Worked example: elastic constant C13, shear modulus and transverse speed of sound of crystals of space group P6_3/mmc

For this exercise we calculated the elastic constant C13, shear modulus and transverse speed of sound of 11 crystals of space group P6_3/mmc with PET-OMat-S, using UPET 0.3.1, and collected the results in the table.

| crystal | C13 (GPa) | shear modulus (GPa) | transverse speed of sound (km/s) |
|---|---|---|---|
| Na3Sb | 3.9 | 11.0 | 2.0 |
| Na3Bi | 4.7 | 9.6 | 1.6 |
| Na3As | 5.6 | 12.4 | 2.3 |
| Na3P | 6.6 | 14.3 | 2.9 |
| Mg | 15.1 | 16.6 | 3.1 |
| Si | 36.9 | 63.4 | 5.3 |
| Al3Co | 48.9 | 54.3 | 3.6 |
| HfAg3 | 80.8 | 29.5 | 1.6 |
| Zr2RuC | 103.1 | 59.2 | 2.8 |
| Co3Ag | 106.3 | 36.0 | 2.0 |
| Nb2BP | 126.0 | 137.4 | 4.6 |

In the series Na3P 2.9 km/s, Na3As 2.3 km/s, Na3Sb 2.0 km/s, Na3Bi 1.6 km/s, one element moves down its group of the periodic table, and the transverse speed of sound falls at each step. Compare the shear modulus with the transverse speed of sound: where one is higher, the other is usually higher too. Compare HfAg3 with Na3As. Although HfAg3 has the higher shear modulus of the two (29.5 GPa against 12.4 GPa), its transverse speed of sound of 1.6 km/s is lower than the 2.3 km/s of Na3As. One more exception: the shear modulus is higher for Co3Ag (36.0 GPa) than for Na3P (14.3 GPa), but the transverse speed of sound of Co3Ag, 2.0 km/s, is lower than the 2.9 km/s found for Na3P. Split the table into the 4 crystals that contain sodium and the rest. The mean transverse speed of sound is 2.2 km/s in the first group and 3.3 km/s in the second.